Using the unnamed code with PBEsol, we calculated the Young's modulus, transverse speed of sound, effective electron mass and formation energy for 10 crystals that contain magnesium. The table shows what came out.

<table>
<tr><th>crystal</th><th>structure</th><th>Young's modulus (GPa)</th><th>transverse speed of sound (km/s)</th><th>electron mass (mₑ)</th><th>formation energy (eV/atom)</th></tr>
<tr><td>MgZnGe2As4</td><td>I-4</td><td>79.17</td><td>2.55</td><td>0.03</td><td>−0.17</td></tr>
<tr><td>MgHg2S3</td><td>Imm2</td><td>44.77</td><td>1.66</td><td>0.08</td><td>−0.60</td></tr>
<tr><td>MgZn5Se2S4</td><td>P3m1</td><td>73.19</td><td>2.55</td><td>0.15</td><td>−0.86</td></tr>
<tr><td>Mg2Be2TeSe3</td><td>R3m</td><td>59.07</td><td>2.39</td><td>0.20</td><td>−0.74</td></tr>
<tr><td>CaMgSe2</td><td>C2/m</td><td>34.21</td><td>1.93</td><td>0.23</td><td>−1.53</td></tr>
<tr><td>KMg2InS4</td><td>I-42m</td><td>31.82</td><td>2.06</td><td>0.25</td><td>−1.11</td></tr>
<tr><td>SrCaMg4Sb4</td><td>P2/m</td><td>67.06</td><td>2.57</td><td>0.29</td><td>−0.74</td></tr>
<tr><td>Mg4ZnO5</td><td>Immm</td><td>270.73</td><td>5.09</td><td>0.33</td><td>−2.49</td></tr>
<tr><td>Mg2VO3</td><td>Immm</td><td>290.27</td><td>5.22</td><td>0.39</td><td>−2.39</td></tr>
<tr><td>MgTiO3</td><td>R3c</td><td>216.28</td><td>4.62</td><td>1.81</td><td>−3.02</td></tr>
</table>

The formation energy spans from −3.02 eV/atom for MgTiO3 to −0.17 eV/atom for MgZnGe2As4. On the whole, the effective electron mass goes down as the formation energy goes up: where the formation energy is higher, the effective electron mass tends to be smaller. Not every pair fits. SrCaMg4Sb4 has a formation energy of −0.74 eV/atom and CaMgSe2 one of −1.53 eV/atom, so the formation energy of SrCaMg4Sb4 is higher, but the effective electron mass of SrCaMg4Sb4 is larger: 0.29 mₑ, compared with 0.23 mₑ for CaMgSe2. Among the crystals that contain oxygen, 3 in all, the mean formation energy is −2.63 eV/atom, while the remaining crystals average −0.82 eV/atom.